The table lists the density, heat capacity at 300 K, linear thermal expansion coefficient at 300 K and Debye temperature of 9 crystals that contain nickel, all calculated with PET-OMAD-S in UPET.

\begin{tabular}{lrrrrr}
\hline
crystal & structure & density (g/cm³) & isobaric heat capacity at 300 K (J/(K·mol of atoms)) & linear thermal expansion at 300 K (×10⁻⁶/K) & elastic Debye temperature (K) \\
\hline
Al2NiOs & P4/mmm & 9.94 & 22.38 & 8.73 & 473.1 \\
HfNiRuSi2 & I-4m2 & 9.27 & 22.05 & 9.20 & 418.6 \\
NiIr3Si8 & Pm-3m & 8.13 & 22.01 & 7.88 & 319.8 \\
Al4Ni3Pt & Im-3m & 7.94 & 23.24 & 13.51 & 368.9 \\
Zr3TiNi4Sn4 & P-43m & 7.83 & 23.69 & 9.09 & 375.1 \\
AlNiCu2 & P2/m & 7.58 & 23.39 & 13.16 & 397.7 \\
Al3Ni5 & Cmmm & 6.87 & 22.59 & 11.41 & 531.3 \\
Sc2NiPd & Heusler & 6.45 & 24.33 & 13.63 & 327.2 \\
AlNi & Pmmn & 5.98 & 22.66 & 12.34 & 470.2 \\
\hline
\end{tabular}

Of all entries, Sc2NiPd shows the largest linear thermal expansion coefficient at 300 K and NiIr3Si8 the smallest linear thermal expansion coefficient at 300 K. Crystals with a larger linear thermal expansion coefficient at 300 K mostly have a higher heat capacity at 300 K as well. AlNi and Zr3TiNi4Sn4 go against the tendency. With 12.34 ×10⁻⁶/K against 9.09 ×10⁻⁶/K, the linear thermal expansion coefficient at 300 K of AlNi is larger, while its heat capacity at 300 K, 22.66 J/(K·mol of atoms), is lower than that of Zr3TiNi4Sn4, 23.69 J/(K·mol of atoms).